A look at the density and volume per atom of crystals of space group P4_2/mmc

Using UPET and PET-OMAD-S, I worked out the density and volume per atom of 8 crystals of space group P4_2/mmc. The results are gathered in the table. No calculation lies behind the mean atomic mass. The formula fixes it.

| crystal | density (g/cm³) | mean atomic mass (u) | volume per atom (Å³) |
|---|---|---|---|
| LuPtBi | 12.972 | 193.01 | 24.707 |
| YScGaAu | 8.122 | 100.14 | 20.472 |
| CuSe | 5.873 | 71.26 | 20.148 |
| NiSe | 6.397 | 68.83 | 17.868 |
| CuS | 4.610 | 47.80 | 17.217 |
| NiS | 4.986 | 45.38 | 15.112 |
| TiH | 4.162 | 24.44 | 9.751 |
| NiO | 6.514 | 37.35 | 9.520 |

The mean atomic mass and the volume per atom largely move in step: the higher the one, the larger the other, as a rule. The tendency does not hold for NiO compared with TiH. Although the mean atomic mass of NiO is higher (37.35 u against 24.44 u), its volume per atom, 9.520 Å³, is smaller than the 9.751 Å³ of TiH. If I sort the table by volume per atom, LuPtBi comes out on top at 24.707 Å³ and NiO at the bottom at 9.520 Å³.